## Computed formation energy, density and volume per atom for crystals of space group R-3m

The table that follows gathers 8 crystals of space group R-3m together with their formation energy, density and volume per atom. The values are not measured but calculated, with PBE as implemented in ABINIT. The mean atomic mass is derived from the formula of each crystal and not from the calculations.

| crystal | mean atomic mass (u) | formation energy (eV/atom) | density (g/cm³) | volume per atom (Å³) |
|---|---|---|---|---|
| KYO2 | 40.0 | −2.7380 | 4.05 | 16.39 |
| Zr5SiN8 | 42.6 | −1.2707 | 5.49 | 12.88 |
| Hf5SiN8 | 73.8 | −1.3605 | 9.74 | 12.57 |
| Ti5SiN8 | 27.1 | −1.2036 | 4.25 | 10.60 |
| AlCuO2 | 30.6 | −2.0315 | 4.97 | 10.23 |
| Zr2TiB6 | 32.8 | −0.9984 | 5.58 | 9.77 |
| ZrTi2B6 | 28.0 | −1.0115 | 5.05 | 9.19 |
| Ta2MoB6 | 58.1 | −0.5246 | 10.59 | 9.10 |

Of the crystals in the table, Ta2MoB6 has the highest formation energy, −0.5246 eV/atom, and KYO2 the lowest, −2.7380 eV/atom. There is a tendency, though not a strict one, for the formation energy to decrease as the volume per atom increases. A counterexample: Zr5SiN8 (volume per atom 12.88 Å³, formation energy −1.2707 eV/atom) and AlCuO2 (volume per atom 10.23 Å³, formation energy −2.0315 eV/atom). The volume per atom of Zr5SiN8 is larger, yet its formation energy is higher. Going down the group in the series Ti5SiN8 −1.2036 eV/atom, Zr5SiN8 −1.2707 eV/atom, Hf5SiN8 −1.3605 eV/atom, I find that the formation energy decreases at every step. The 3 crystals that contain boron have a mean formation energy of −0.8448 eV/atom, the others one of −1.7209 eV/atom.